Crystals of space group Pm-3m, with calculated densities of states near the Fermi level

For 12 crystals of space group Pm-3m, the densities of states near the Fermi level were calculated with PW91, using GPAW 26.7.0. The results are given in the following table. The structures used were those relaxed previously with PBE, a separate method. The column for mean atomic mass is obtained from the formula of each crystal and not from the calculations.

```
crystal   mean atomic mass (u)  DOS within 0.2 eV of the Fermi level (states/eV per atom)
HgIr3N                   158.3                                                       0.86
ScSi4Sn3                  64.2                                                       0.61
Ni3HgC                    77.7                                                       0.80
HgPd3C                   106.4                                                       0.71
Hf3InN4                   88.3                                                       0.28
Co3HgC                    77.9                                                       1.10
Cu3HgC                    80.6                                                       0.29
CdIr3N                   140.6                                                       0.85
Hf3NbN4                   85.6                                                       0.40
ZnIr3N                   131.2                                                       0.78
Hf3TiN4                   79.9                                                       0.38
ZrHf3N4                   85.3                                                       0.32
```

The highest density of states near the Fermi level in the table is that of Co3HgC, at 1.10 states/eV per atom, and the lowest is that of Hf3InN4, at 0.28 states/eV per atom. Within this set, the mean atomic mass gives no clear indication of the density of states near the Fermi level. The mean density of states near the Fermi level is 0.35 states/eV per atom among the 4 crystals that contain hafnium and 0.75 states/eV per atom among the remainder.